In this section we turn to 8 nitrogen-doped crystals, whose change in volume per atom, maximum atomic spin moment, distance to the site's neighbours and gap between filled and empty levels were calculated with PBEsol using the unnamed plane-wave code and are set out in the table below.

```json
[
  {"crystal": "MgZnO2", "crystal structure": "R-3m", "defect": "N-doped, cell of 28 atoms", "change in volume (%)": 0.5, "max. spin moment of an atom (μB)": 0.4, "mean distance to neighbours (Å)": 2.109, "gap between filled and empty levels (eV)": 0.000},
  {"crystal": "SnO2", "crystal structure": "P4_2/mnm", "defect": "N-doped, cell of 48 atoms", "change in volume (%)": 0.5, "max. spin moment of an atom (μB)": 0.7, "mean distance to neighbours (Å)": 2.107, "gap between filled and empty levels (eV)": 0.888},
  {"crystal": "Sc2AlGaO6", "crystal structure": "Cm", "defect": "N-doped, cell of 40 atoms", "change in volume (%)": 0.6, "max. spin moment of an atom (μB)": 0.5, "mean distance to neighbours (Å)": 2.054, "gap between filled and empty levels (eV)": 0.508},
  {"crystal": "ScAl3O6", "crystal structure": "R3", "defect": "N-doped, cell of 40 atoms", "change in volume (%)": 0.6, "max. spin moment of an atom (μB)": 0.5, "mean distance to neighbours (Å)": 2.026, "gap between filled and empty levels (eV)": 0.951},
  {"crystal": "Sr2TaGaO6", "crystal structure": "I4/m", "defect": "N-doped, cell of 30 atoms", "change in volume (%)": 0.7, "max. spin moment of an atom (μB)": 0.5, "mean distance to neighbours (Å)": 1.984, "gap between filled and empty levels (eV)": 0.000},
  {"crystal": "ZnO", "crystal structure": "P4_2/mnm", "defect": "N-doped, +3% biaxial strain in the (001) plane, cell of 32 atoms", "change in volume (%)": -0.5, "max. spin moment of an atom (μB)": 0.3, "mean distance to neighbours (Å)": 1.936, "gap between filled and empty levels (eV)": 0.000},
  {"crystal": "SiGeO4", "crystal structure": "Cmmm", "defect": "N-doped, cell of 24 atoms", "change in volume (%)": 1.0, "max. spin moment of an atom (μB)": 0.5, "mean distance to neighbours (Å)": 1.856, "gap between filled and empty levels (eV)": 0.438},
  {"crystal": "La2Si2O7", "crystal structure": "P2_1/m", "defect": "N-doped, cell of 44 atoms", "change in volume (%)": 0.9, "max. spin moment of an atom (μB)": 0.5, "mean distance to neighbours (Å)": 1.714, "gap between filled and empty levels (eV)": 0.476}
]
```

A tendency can be seen between the two properties, in that a larger maximum atomic spin moment usually comes with a larger gap between filled and empty levels. Compare N-doped SnO2 and N-doped ScAl3O6. Although the maximum atomic spin moment of N-doped SnO2 is larger (0.7 μB against 0.5 μB), its gap between filled and empty levels (0.888 eV) is smaller than the 0.951 eV of N-doped ScAl3O6.